The density, formation energy, Fermi velocity and volume per atom shown for these 14 crystals that contain copper are calculated values, obtained with PBEsol in the unnamed code.

```
crystal   structure  density (g/cm³)  formation energy (eV/atom)  mean Fermi velocity (×10⁵ m/s)  volume per atom (Å³)
CoNiCuMo      I-4m2              9.9                      0.0834                           2.862                 11.62
NiCu2Ir          Cm             13.1                      0.0980                           2.364                 11.94
Cu2Ru        I4/mmm             10.4                      0.2377                           4.225                 12.13
Cu2Ru          Immm             10.4                      0.3185                           3.653                 12.18
GaCu2        I4/mmm              8.8                     -0.0899                          10.620                 12.42
NiCu2Ag          Cm              9.8                      0.1326                           5.030                 12.43
CuRh           P3m1             10.9                      0.0638                           3.409                 12.64
InCo2Cu          Cm              9.5                      0.2245                           2.322                 13.01
InNiCu2       F-43m              9.5                     -0.0170                           8.252                 13.19
TaCu2          Immm             12.6                      0.1268                           5.165                 13.50
CoCuAg2      P4/mmm             10.1                      0.3044                           3.248                 13.88
CaCu2        I4/mmm              5.3                      0.0356                           5.623                 17.50
CaCuS2       P4/mmm              3.6                     -1.0504                           7.085                 19.25
CuSbTe2        R-3m              7.5                     -0.0148                           8.719                 24.54
```

A higher formation energy generally goes with a lower Fermi velocity here, although individual crystals may not follow it. One pair that goes against it is Cu2Ru (I4/mmm) and CoNiCuMo. Although Cu2Ru (I4/mmm) has the higher formation energy, 0.2377 eV/atom compared with 0.0834 eV/atom, its Fermi velocity of 4.225 ×10⁵ m/s is higher than the 2.862 ×10⁵ m/s of CoNiCuMo. InCo2Cu has the lowest Fermi velocity in the set, 2.322 ×10⁵ m/s, while that of GaCu2 is the highest, at 10.620 ×10⁵ m/s.